**Table: change in volume per atom and distance to the site's neighbours for point defects in crystals that contain silicon**

The table below gives the change in volume per atom and distance to the site's neighbours of 13 point defects in crystals that contain silicon, all calculated with PET-OMAD-S in UPET 0.3.1.

```
crystal      crystal structure                                             defect  change in volume (%)  mean distance to neighbours (Å)
PtSi                      Pnma                                             25% Sn                  7.88                           2.7740
Pd2Pt2Si3Ge                 Pm  8.33% Bi, −1.6% biaxial strain in the (001) plane                  2.95                           2.8149
TiSi2                     Cmcm                                              5% Sb                  2.59                           2.8563
SiGe                     P-3m1   25% Ga, −1.2% biaxial strain in the (0001) plane                  2.23                           2.4269
NiPdSi                   P-62m                                           16.7% Ge                  1.18                           2.5166
ZrSi2                     Cmcm                                           12.5% Ge                  1.05                           2.7132
PdRuSi2                 Pmn2_1                                           12.5% Zn                  1.04                           2.5612
SiC                        R3m                                            4.76% B                  1.04                           1.9309
TiSi                      Pnma                                           12.5% Ge                  0.88                           2.5915
Si5Sn                     Fmm2                         Ge-doped, cell of 36 atoms                  0.32                           2.4169
VCoSi                    I-4m2      25% Ni, −1% biaxial strain in the (001) plane                  0.17                           2.3312
Si2Ge                     P3m1                                           6.25% Ga                  0.04                           2.3792
Si7Ge                       R3                         Ga-doped, cell of 32 atoms                 -0.13                           2.4088
```

The distance to the site's neighbours is largest for TiSi2 with 5% Sb (2.8563 Å) and smallest for SiC with 4.76% B (1.9309 Å). There is a tendency for the distance to the site's neighbours to be larger in crystals whose change in volume per atom is larger. An exception is SiGe with 25% Ga: its change in volume per atom is larger than that of TiSi with 12.5% Ge (2.23 % against 0.88 %), yet its distance to the site's neighbours is smaller (2.4269 Å against 2.5915 Å). ZrSi2 with 12.5% Ge and SiC with 4.76% B have nearly the same change in volume per atom (1.05 % and 1.04 %) but clearly different distances to the site's neighbours (2.7132 Å and 1.9309 Å).